The table lists the Poisson's ratio and Debye temperature of 16 crystals of space group P4/mmm that contain sulfur, calculated with PET-OMat-S in UPET.

| crystal | Poisson's ratio | elastic Debye temperature (K) |
|---|---|---|
| LaCrSO2 | 0.275 | 468.37 |
| LaFeSO2 | 0.306 | 415.59 |
| Ge2SeS | 0.286 | 314.54 |
| MgPbS2 | 0.254 | 295.81 |
| Zn3InSe3S | 0.273 | 287.24 |
| Mg3SnTe2S2 | 0.260 | 285.07 |
| Ba2SeS | 0.250 | 223.51 |
| CdPbSeS | 0.283 | 222.64 |
| Sn3PbSe2S2 | 0.290 | 217.89 |
| Sn3PbSe3S | 0.288 | 209.90 |
| Sn4Te2SeS | 0.313 | 205.71 |
| Pb2SeS | 0.294 | 194.73 |
| Pb2TeS | 0.291 | 182.07 |
| Pb4TeSe2S | 0.295 | 171.19 |
| Hg4TeSe2S | 0.335 | 157.83 |
| Hg3SnTe2S2 | 0.354 | 154.70 |

A higher Debye temperature mostly goes with a lower Poisson's ratio. One exception is LaFeSO2. It has a higher Debye temperature than CdPbSeS, 415.59 K against 222.64 K, but a higher Poisson's ratio, 0.306 against 0.283.

Likewise, LaCrSO2 does not follow the tendency relative to Ba2SeS. Its Debye temperature is higher (468.37 K against 223.51 K), and its Poisson's ratio is nevertheless higher (0.275 against 0.250). For the 6 crystals that contain tellurium, the mean Debye temperature comes to 192.76 K. For the others it comes to 285.02 K.